### Crystals of space group C2/m: shear modulus, Debye temperature and longitudinal speed of sound

This table summarizes shear modulus, Debye temperature and longitudinal speed of sound of 14 crystals of space group C2/m, as computed at the PET-OMat-S level with UPET.

\begin{tabular}{lrrr}
\hline
crystal & shear modulus (GPa) & elastic Debye temperature (K) & longitudinal speed of sound (km/s) \\
\hline
Hf3VO8 & 102 & 510.5 & 6.5 \\
MnCr3Co4Ge4 & 69 & 415.4 & 5.6 \\
Na4PdPtAs4 & 12 & 183.6 & 3.0 \\
CoNi2IrSi8 & 41 & 368.8 & 6.0 \\
VZn2AsO7 & 30 & 378.5 & 5.8 \\
CsLi2AuS2 & 5 & 129.4 & 2.2 \\
YScN2 & 126 & 692.5 & 8.1 \\
Li3Al2NiO6 & 83 & 761.2 & 8.0 \\
Sr4MnPdO6 & 53 & 413.9 & 5.5 \\
AlIn4N5 & 95 & 508.8 & 6.2 \\
Cu3Ir & 57 & 305.6 & 4.5 \\
Li6ZnGa2 & 9 & 243.3 & 3.9 \\
Mg2TiMnPt2O8 & 39 & 357.4 & 5.2 \\
Li3InCo2O6 & 54 & 508.6 & 6.0 \\
\hline
\end{tabular}

Shear moduli range from 5 GPa for CsLi2AuS2 to 126 GPa for YScN2. In general, Debye temperature and shear modulus rise together in this set. For VZn2AsO7 and Cu3Ir, the trend is reversed: 378.5 K against 305.6 K in Debye temperature, but 30 GPa against 57 GPa in shear modulus, so the shear modulus of VZn2AsO7 is lower.